Films that contain aluminium: electron affinity, minimum direct gap and ionisation energy

Listed below are the electron affinity, minimum direct gap and ionisation energy of 9 films that contain aluminium, as calculated with WC in SIESTA. All structures were first relaxed with PBEsol, and these relaxed structures were used here.

```
crystal           crystal structure    film  electron affinity (eV)  minimum direct gap (eV)  ionisation energy (eV)
Al2TeC(11-20)                   R3m   9.1 Å                   3.877                    0.553                     4.3
AlIn2As3(010)                  Imm2  18.9 Å                   4.067                    0.846                     4.9
Al4C3(11-20)                   R-3m   8.3 Å                   3.788                    1.151                     4.7
AlB2N3(100)                   I-4m2   8.1 Å                   3.954                    1.492                     5.4
AlGa4AsP4(11-20)                R3m   7.8 Å                   4.155                    1.541                     5.3
AlCuO2(11-20)              P6_3/mmc   7.1 Å                   3.278                    1.621                     4.9
Ga3AlAs4(11-20)                P3m1   8.0 Å                   3.792                    1.696                     5.2
Y2ScAlO6(11-20)               P-6m2   5.3 Å                   1.551                    3.204                     4.7
AlHO2(010)                     Pnma   7.1 Å                   2.627                    3.971                     6.6
```

Of all entries, AlHO2(010) has the largest minimum direct gap (3.971 eV) and Al2TeC(11-20) the smallest (0.553 eV). Sorting by minimum direct gap brings out a trend: the electron affinity is mostly smaller where the minimum direct gap is larger, even if not in every case. One exception is AlGa4AsP4(11-20): its minimum direct gap is larger than that of Al2TeC(11-20) (1.541 eV against 0.553 eV), yet its electron affinity is larger, at 4.155 eV against 3.877 eV. Averaged over the 3 crystals that contain oxygen, the minimum direct gap is 2.932 eV, against 1.213 eV for the rest.